# Table of density and volume per atom for crystals with the fluorite structure

In this exercise we look at 9 crystals with the fluorite structure. Their density and volume per atom were calculated with PBE, using VASP, and are listed in the table. The mean atomic mass follows from the chemical formula alone and did not need any calculation.

```
crystal  density (g/cm³)  mean atomic mass (u)  volume per atom (Å³)
MnAl2               3.77                  36.3                  16.0
MgI2                4.34                  92.7                  35.5
LiSe2               4.61                  55.0                  19.8
TiTe2               6.21                 101.0                  27.0
AgO2                6.76                  46.6                  11.4
HgF2                8.78                  79.5                  15.0
TlCo2              10.02                 107.4                  17.8
TaRu2              11.88                 127.7                  17.9
InAu2              12.39                 169.6                  22.7
```

InAu2 has the highest density in the table, 12.39 g/cm³, and MnAl2 the lowest, 3.77 g/cm³. In most cases, a crystal with a higher density also has a higher mean atomic mass. Compare AgO2 with MgI2. The density of AgO2 is higher (6.76 g/cm³ against 4.34 g/cm³), while its mean atomic mass is lower (46.6 u against 92.7 u). The volume per atom of MgI2 is 35.5 Å³, compared with 11.4 Å³ for AgO2. That is why MgI2 ends up less dense even with its heavier atoms, because density is mean atomic mass divided by volume per atom. Likewise, HgF2 does not fit the pattern when set beside TiTe2. Its density is higher (8.78 g/cm³ against 6.21 g/cm³), yet the mean atomic mass of HgF2 is lower than that of TiTe2, 79.5 u against 101.0 u. In this pair the less dense crystal is TiTe2, despite its heavier atoms. Each atom takes up more room (27.0 Å³ against 15.0 Å³ for HgF2), and because density is mean atomic mass divided by volume per atom, that explains the result.